This table gives 9 crystals of four elements with their effective electron mass and band gap, calculated in VASP 6.6.1 with PBE. PBE usually gives band gaps smaller than measured.

```
crystal	electron mass (mₑ)	band gap (eV)
MgZn4Se2S3 (R3m)	0.1	1.44
Al3GaP2N2 (Pm)	0.2	0.64
Ca2MgZn3O6 (R3)	0.3	1.72
Al3Ga2BN6 (Cm)	0.3	3.26
Sc2InBN4 (Cm)	0.3	0.78
Ba3Ti2SnO9 (Pmm2)	1.1	1.93
PbBPF10 (P-62m)	1.3	5.90
ZrTiN2O (Cc)	1.3	1.66
AlCuW2O8 (P2)	2.1	0.72
```

Of all entries, AlCuW2O8 has the largest effective electron mass, 2.1 mₑ, and MgZn4Se2S3 the smallest effective electron mass, 0.1 mₑ. Sorting by band gap gives no clear trend in effective electron mass. The 4 crystals that contain oxygen have a mean effective electron mass of 1.2 mₑ, the rest 0.4 mₑ.